Here we look at 7 films with (100) faces. For each one, the table gives the ionisation energy, electron affinity and band gap as calculated with PBE using GPAW with local orbitals.

\begin{tabular}{lrrrrr}
\hline
crystal & crystal structure & film & ionisation energy (eV) & electron affinity (eV) & band gap (eV) \\
\hline
LiAg3Cl4(100) & C2/m & 19.1 Å & 6.04 & 4.46 & 1.58 \\
Cs2CdCl4(100) & I4/mmm & 5.4 Å & 6.15 & 2.60 & 3.54 \\
BaS2(100) & Cmmm & 4.3 Å & 3.94 & 2.21 & 1.73 \\
Li3Be5Ag2As5(100) & – & 9 Å, Ag at the surface & 4.55 & 4.01 & 0.54 \\
SiO2(100) & rutile & 6.3 Å & 8.52 & 4.03 & 4.49 \\
ZrSiO4(100) & I-4m2 & 7.5 Å & 5.83 & 2.83 & 3.00 \\
Ge3Sn(100) & Pmn2\_1 & 6.3 Å, H-capped & 4.87 & 3.09 & 1.78 \\
\hline
\end{tabular}

A quick scan shows that the ionisation energy ranges from 3.94 eV for BaS2(100) up to 8.52 eV for SiO2(100). As a general pattern, the ionisation energy tends to be higher where the band gap is larger. Some crystals may not follow it. Exceptions do occur, such as Ge3Sn(100) compared with LiAg3Cl4(100). With 1.78 eV against 1.58 eV, Ge3Sn(100) has the larger band gap, but its ionisation energy (4.87 eV) is lower than that of LiAg3Cl4(100) (6.04 eV).